Computed values of band gap and ionisation energy for films that contain barium

The table below lists the band gap and ionisation energy of 8 films that contain barium. All values were calculated with optB88-vdW using CP2K. Prior to these calculations, the structures had been relaxed with PBEsol.

| crystal | crystal structure | film | band gap (eV) | ionisation energy (eV) |
|---|---|---|---|---|
| BaCaF4(11-20) | R-3m | 8.3 Å | 5.617 | 6.72 |
| BaSrS2(110) | – | 8 Å, Ba at the surface | 1.913 | 3.78 |
| BaZn2P2(101) | I4/mmm | 7.6 Å | 0.698 | 4.86 |
| Ba2ICl3(001) | – | 9 Å, I at the surface | 4.255 | 6.62 |
| BaH2(010) | Pnma | 10.3 Å | 2.578 | 3.89 |
| Ba2BrCl3(001) | – | 9 Å, Br at the surface | 4.946 | 7.04 |
| BaCl2(001) | – | 9 Å, Cl at the surface | 5.162 | 7.10 |
| Ba2Cl3F(001) | – | 9 Å, F at the surface | 4.700 | 6.34 |

The values of the band gap extend from 0.698 eV, obtained for BaZn2P2(101), up to 5.617 eV, obtained for BaCaF4(11-20). Crystals with a higher ionisation energy tend to have a larger band gap as well.

Comparison of BaZn2P2(101) with BaSrS2(110) shows a departure from this pattern. The ionisation energy of BaZn2P2(101) is higher (4.86 eV compared with 3.78 eV), whereas its band gap is smaller (0.698 eV compared with 1.913 eV). Averaged over the 4 crystals that contain chlorine, the band gap amounts to 4.766 eV. For the rest of the table the corresponding mean is 2.701 eV.